# Worked example: surface energy, mean nearest-neighbour distance and work function for films that contain copper

Each row of the table is one of 7 films that contain copper. The columns give surface energy, mean nearest-neighbour distance and work function, calculated with r2SCAN and the unnamed program.

\begin{tabular}{lrrrrr}
\hline
crystal & crystal structure & film & surface energy (J/m²) & mean nearest-neighbour distance (Å) & work function (eV) \\
\hline
CuO(101) & P4\_2/mmc & 5.1 Å & 0.7 & 1.8354 & 5.57 \\
Ni2Cu5(100) & C2/m & 4.1 Å & 2.0 & 2.4046 & 4.54 \\
NiCu2(010) & Immm & 14.1 Å & 2.1 & 2.4685 & 4.78 \\
Cu3SbTe4(100) & I-42m & 12.1 Å & 0.5 & 2.5556 & 5.03 \\
AlCuAg(100) & I4mm & 14.2 Å & 1.5 & 2.5669 & 4.09 \\
CuSn(10-10) & NiAs type & 10.7 Å & 0.9 & 2.5674 & 4.48 \\
ScInCu(11-20) & P6\_3/mmc & 9.0 Å & 1.4 & 2.6993 & 4.34 \\
\hline
\end{tabular}

The work function and the mean nearest-neighbour distance are roughly opposed here. A larger work function generally comes with a smaller mean nearest-neighbour distance. An example against the trend is Cu3SbTe4(100) compared with Ni2Cu5(100). With 5.03 eV against 4.54 eV, Cu3SbTe4(100) has the larger work function. Its mean nearest-neighbour distance, however, is larger: 2.5556 Å against 2.4046 Å.